**The maximum atomic spin moments of crystals of space group Pbam**

The table collects calculated maximum atomic spin moments for 17 crystals of space group Pbam. The method was PBE, and the program VASP. The column for mean atomic mass is included for comparison. It is fixed by the formula rather than obtained from the calculations.

```
crystal     max. spin moment of an atom (μB)  mean atomic mass (u)
La5Ni2Sn4                               0.00                116.98
Ti4Ga2Ni7                               0.00                 57.06
LuVB4                                   0.00                 44.86
Li2Ni2RhC2                              0.00                 36.89
Sc5In4Co2                               0.00                 72.90
ScCoB4                                  0.00                 24.52
La2TlNi2                                0.00                119.92
La2CoNiBi                               0.93                120.89
LuCrB4                                  0.95                 45.03
Ca2V2O5                                 1.54                 29.12
AlFe2Cu5                                2.38                 57.05
Fe5Sn2As                                2.39                 73.95
La2Cr2In                                2.67                 99.33
La2MnSi2                                3.60                 77.79
Ca5Mn2Sb6                               3.74                 80.06
Mn2Pt3Si2                               3.79                107.33
Na2MnCl4                                4.46                 34.67
```

Although Ti4Ga2Ni7 and AlFe2Cu5 are almost alike in mean atomic mass (57.06 u against 57.05 u), they are clearly apart in maximum atomic spin moment, with 0.00 μB and 2.38 μB. There is no obvious connection here between mean atomic mass and maximum atomic spin moment. The 4 crystals that contain manganese have a mean maximum atomic spin moment of 3.90 μB, the others one of 0.84 μB.